Computed maximum gap near the Fermi level and distance to the site's neighbours of selected point defects in crystals that contain cadmium

Below are the maximum gap near the Fermi level and distance to the site's neighbours of 16 point defects in crystals that contain cadmium, each obtained from a PBEsol calculation in VASP 6.6.1.

```json
[
  {"crystal": "Be3CdSe3S", "crystal structure": "R3m", "defect": "N-doped, cell of 32 atoms", "max. gap near the Fermi level (eV)": 2.32, "mean distance to neighbours (Å)": 1.6580},
  {"crystal": "CdSb2O6", "crystal structure": "P-31m", "defect": "As-doped, cell of 27 atoms", "max. gap near the Fermi level (eV)": 1.54, "mean distance to neighbours (Å)": 1.8678},
  {"crystal": "Mg3CdO4", "crystal structure": "Amm2", "defect": "In-doped, cell of 32 atoms", "max. gap near the Fermi level (eV)": 1.68, "mean distance to neighbours (Å)": 2.0886},
  {"crystal": "CdP2", "crystal structure": "I4_122", "defect": "S-doped, cell of 24 atoms", "max. gap near the Fermi level (eV)": 0.51, "mean distance to neighbours (Å)": 2.1842},
  {"crystal": "CdSe2", "crystal structure": "Pa-3", "defect": "P-doped, cell of 24 atoms", "max. gap near the Fermi level (eV)": 0.52, "mean distance to neighbours (Å)": 2.2696},
  {"crystal": "Cd3HgS4", "crystal structure": "P-43m", "defect": "Ga-doped, cell of 32 atoms", "max. gap near the Fermi level (eV)": 0.61, "mean distance to neighbours (Å)": 2.3241},
  {"crystal": "CdGeP2", "crystal structure": "I-42d", "defect": "Au-doped, cell of 32 atoms", "max. gap near the Fermi level (eV)": 0.62, "mean distance to neighbours (Å)": 2.4220},
  {"crystal": "CdS", "crystal structure": "zinc blende", "defect": "P-doped, cell of 32 atoms", "max. gap near the Fermi level (eV)": 0.87, "mean distance to neighbours (Å)": 2.4800},
  {"crystal": "MgCdTe2", "crystal structure": "R3m", "defect": "Au-doped, +0.75% biaxial strain in the (0001) plane, cell of 28 atoms", "max. gap near the Fermi level (eV)": 0.89, "mean distance to neighbours (Å)": 2.7193},
  {"crystal": "ZnCdSeS", "crystal structure": "P3m1", "defect": "Cl-doped, cell of 36 atoms", "max. gap near the Fermi level (eV)": 0.55, "mean distance to neighbours (Å)": 2.7244},
  {"crystal": "ZnCd2SeS2", "crystal structure": "Imm2", "defect": "Br-doped, cell of 30 atoms", "max. gap near the Fermi level (eV)": 1.02, "mean distance to neighbours (Å)": 2.7820},
  {"crystal": "CdSe", "crystal structure": "wurtzite", "defect": "Ca-doped, cell of 36 atoms", "max. gap near the Fermi level (eV)": 0.67, "mean distance to neighbours (Å)": 2.7887},
  {"crystal": "MgCdS2", "crystal structure": "R3m", "defect": "Br-doped, cell of 28 atoms", "max. gap near the Fermi level (eV)": 1.66, "mean distance to neighbours (Å)": 2.8009},
  {"crystal": "MgCdSeS", "crystal structure": "R3m", "defect": "14.3% Br", "max. gap near the Fermi level (eV)": 1.51, "mean distance to neighbours (Å)": 2.8079},
  {"crystal": "K2CdSe2O6", "crystal structure": "R-3m", "defect": "12.5% Sr", "max. gap near the Fermi level (eV)": 2.30, "mean distance to neighbours (Å)": 2.8223},
  {"crystal": "CdI2", "crystal structure": "–", "defect": "8.33% Al, sheet", "max. gap near the Fermi level (eV)": 2.31, "mean distance to neighbours (Å)": 2.8297}
]
```

S-doped CdP2 sits at the bottom in maximum gap near the Fermi level with 0.51 eV. N-doped Be3CdSe3S sits at the top with 2.32 eV. Sorting by the maximum gap near the Fermi level gives no recognizable order in the distance to the site's neighbours. For In-doped Mg3CdO4 and Br-doped MgCdS2 the maximum gap near the Fermi level agrees closely (1.68 eV, 1.66 eV), while the distance to the site's neighbours differs clearly (2.0886 Å, 2.8009 Å). Mean maximum gap near the Fermi level: 1.84 eV for the 3 crystals that contain oxygen, 1.08 eV for the rest.